Work function and density of states near the Fermi level for a set of films with (11-20) faces

The table lists the work function and density of states near the Fermi level of 11 films with (11-20) faces, calculated with r2SCAN in GPAW 26.7.0. The calculations used structures that had previously been relaxed with PBE.

```
crystal         crystal structure    film  work function (eV)  DOS within 0.2 eV of the Fermi level (states/eV per atom)
Si4GePb(11-20)               P3m1   6.1 Å                4.64                                                      0.244
InAgAu3(11-20)               P3m1   9.2 Å                4.63                                                      0.332
Si2GeC(11-20)                 R3m   6.8 Å                4.61                                                      0.220
AlCu(11-20)                  R-3m   8.3 Å                4.54                                                      0.416
CaAlSi(11-20)               P-6m2   8.4 Å                4.21                                                      0.475
ZnCd(11-20)               WC type  10.2 Å                4.00                                                      0.305
LiCuPb(11-20)            P6_3/mmc   4.7 Å                3.98                                                      0.516
TaVC(11-20)                  P3m1   4.5 Å                3.70                                                      0.851
TiAl(11-20)               WC type   8.6 Å                3.39                                                      0.783
HfGa(11-20)               WC type  10.9 Å                3.21                                                      0.719
Ca2P(11-20)                  R-3m  14.6 Å                2.92                                                      0.426
```

- The density of states near the Fermi level is highest for TaVC(11-20) and lowest for Si2GeC(11-20).
- The density of states near the Fermi level mostly decreases as the work function increases, so a larger work function usually means a lower density of states near the Fermi level.
- The tendency does not hold for TaVC(11-20) and Ca2P(11-20). Although TaVC(11-20) has a larger work function, 3.70 eV compared with 2.92 eV, its density of states near the Fermi level of 0.851 states/eV per atom is higher than the 0.426 states/eV per atom of Ca2P(11-20).
- Separating the 3 crystals that contain silicon from the rest gives mean density of states near the Fermi level values of 0.313 states/eV per atom and 0.543 states/eV per atom, respectively.